Comparing shear modulus, elastic constant C12, mean nearest-neighbour distance and density among crystals of three elements

For 10 crystals of three elements, the shear modulus, elastic constant C12, mean nearest-neighbour distance and density were computed with r2SCAN+SOC. The program used was the unnamed code. The table summarises the results.

```json
[
  {"crystal": "Sr3BiP (Pm-3m)", "shear modulus (GPa)": 23.31, "C12 (GPa)": 6, "mean nearest-neighbour distance (Å)": 3.1193, "density (g/cm³)": 4.4},
  {"crystal": "Sr3BiN (Pm-3m)", "shear modulus (GPa)": 39.73, "C12 (GPa)": 20, "mean nearest-neighbour distance (Å)": 2.8274, "density (g/cm³)": 5.7},
  {"crystal": "Na2CdGe (F-43m)", "shear modulus (GPa)": 19.62, "C12 (GPa)": 26, "mean nearest-neighbour distance (Å)": 3.0092, "density (g/cm³)": 4.6},
  {"crystal": "Y2Al5In (I4/mmm)", "shear modulus (GPa)": 65.00, "C12 (GPa)": 32, "mean nearest-neighbour distance (Å)": 3.0416, "density (g/cm³)": 4.4},
  {"crystal": "Y2InPb5 (I4/mmm)", "shear modulus (GPa)": 13.88, "C12 (GPa)": 37, "mean nearest-neighbour distance (Å)": 3.3819, "density (g/cm³)": 9.9},
  {"crystal": "AlIn2Sb3 (P-3m1)", "shear modulus (GPa)": 17.72, "C12 (GPa)": 43, "mean nearest-neighbour distance (Å)": 2.9461, "density (g/cm³)": 6.5},
  {"crystal": "Ga4PN3 (P-43m)", "shear modulus (GPa)": 89.04, "C12 (GPa)": 115, "mean nearest-neighbour distance (Å)": 2.0334, "density (g/cm³)": 5.5},
  {"crystal": "NbRuSb (half-Heusler)", "shear modulus (GPa)": 73.00, "C12 (GPa)": 131, "mean nearest-neighbour distance (Å)": 2.6681, "density (g/cm³)": 9.0},
  {"crystal": "PdRuSi2 (P4/mmm)", "shear modulus (GPa)": 52.37, "C12 (GPa)": 145, "mean nearest-neighbour distance (Å)": 2.5556, "density (g/cm³)": 8.3},
  {"crystal": "PdMoSi2 (P4/mmm)", "shear modulus (GPa)": 24.57, "C12 (GPa)": 192, "mean nearest-neighbour distance (Å)": 2.5941, "density (g/cm³)": 7.7}
]
```

The elastic constant C12 ranges from 6 GPa for Sr3BiP to 192 GPa for PdMoSi2. When we compare mean nearest-neighbour distance and elastic constant C12, we find that they tend to move in opposite directions: a larger mean nearest-neighbour distance mostly goes with a lower elastic constant C12. Not every crystal fits this picture. For Y2InPb5 the mean nearest-neighbour distance is 3.3819 Å, which is larger than the 2.8274 Å of Sr3BiN, but for Sr3BiN the elastic constant C12 is 20 GPa, and that of Y2InPb5, 37 GPa, is higher.